### Crystals of space group P-4m2: band gaps

The following table contains the band gaps of 12 crystals of space group P-4m2. None of the values are measured. They were obtained from calculations with AM05 in Quantum ESPRESSO. The atomic positions and cell shapes were optimized in advance with another method, PBE. Unlike the other columns, the mean atomic mass is not calculated but is fixed by the chemical formula.

| crystal | mean atomic mass (u) | band gap (eV) |
|---|---|---|
| AlInBi2 | 140 | 0.00 |
| Cd2SeS | 84 | 0.67 |
| In2AsP | 84 | 0.00 |
| In2AsN | 80 | 0.00 |
| AlInAs2 | 73 | 0.41 |
| ZrHfO4 | 56 | 4.20 |
| LuNbO4 | 55 | 1.73 |
| LaNbO4 | 49 | 1.32 |
| HfTiO4 | 48 | 2.37 |
| YNbO4 | 41 | 1.64 |
| Al2AsP | 40 | 1.19 |
| ScNbO4 | 34 | 1.85 |

A clear trend appears in the series ScNbO4 1.85 eV, YNbO4 1.64 eV, LaNbO4 1.32 eV. Here a single element moves down its group, and the band gap becomes smaller each time. Crystals with a larger band gap tend to have a lower mean atomic mass, although the relation is not strict. The comparison of ZrHfO4 with Al2AsP runs against this pattern. Although ZrHfO4 has a larger band gap (4.20 eV versus 1.19 eV), its mean atomic mass of 56 u is higher than that of Al2AsP (40 u). If the table is divided into the 6 crystals that contain oxygen and the others, the mean band gap of the two groups is 2.19 eV and 0.38 eV respectively.